Calculations with r2SCAN in the unnamed plane-wave code gave the band gaps of 13 crystals that contain scandium, which are collected in the table. The structures used were those relaxed previously with PBE, a separate method. The column for mean atomic mass is obtained from the formula of each crystal and not from the calculations.

| crystal | structure | band gap (eV) | mean atomic mass (u) |
|---|---|---|---|
| ScZn2AuPd4 | R-3m | 0.000 | 100 |
| LuScPt2Bi2 | R3m | 0.000 | 171 |
| Sc2V2SiGe | P4mm | 0.000 | 49 |
| Lu2ScTiO6 | I4/m | 0.000 | 54 |
| ScZr2V | Pmm2 | 0.000 | 70 |
| ScCd2SbO6 | Fm-3m | 0.190 | 49 |
| Sc2GeTe3Se | Imm2 | 0.509 | 89 |
| Ca4Sc2Mn2O11 | P4/mmm | 1.029 | 28 |
| Sc3Al2N5 | C2/m | 1.079 | 26 |
| Sc4Al3InN8 | C2/m | 1.447 | 30 |
| ScAlCdO4 | R3m | 2.524 | 35 |
| ScAlN2 | Cm | 3.450 | 25 |
| LaSc2GaO6 | R3 | 4.840 | 39 |

A mean band gap of 2.125 eV is found for the 4 crystals that contain aluminium, and one of 0.730 eV for the others. A larger band gap mostly goes together with a lower mean atomic mass in this table. Against the tendency, LaSc2GaO6 shows a larger band gap than Sc3Al2N5 (4.840 eV against 1.079 eV) together with a higher mean atomic mass (39 u against 26 u).